This page collects calculated net spin moments per atom for 9 crystals of space group Amm2. The calculations used optB88-vdW in VASP. All calculations start from structures relaxed with PBEsol. The mean atomic mass is not a calculated result. It follows from the formula.

| crystal | mean atomic mass (u) | net moment per atom (μB) |
|---|---|---|
| TaMnB2 | 64.4 | 0.402 |
| VMnB2 | 31.9 | 0.330 |
| Co3Pd2RuSi3 | 63.9 | 0.240 |
| Co3Pd2PtSi3 | 74.3 | 0.143 |
| VWO5 | 45.0 | 0.110 |
| Hf2VRu3Si3 | 88.4 | 0.101 |
| Zr2VRu3Si3 | 69.0 | 0.097 |
| ZnCoCu4Pb2Se8 | 89.0 | 0.085 |
| Ta2VRu3Si3 | 88.9 | 0.043 |

Where the net spin moment per atom is larger, the mean atomic mass is usually lower. TaMnB2 breaks the pattern when set beside VWO5. Its net spin moment per atom is larger (0.402 μB against 0.110 μB). Its mean atomic mass, however, is higher (64.4 u against 45.0 u). Averaged over the 5 crystals that contain silicon, the net spin moment per atom is 0.125 μB. For the rest it is 0.232 μB. TaMnB2 has the largest net spin moment per atom here (0.402 μB). Ta2VRu3Si3 has the smallest (0.043 μB).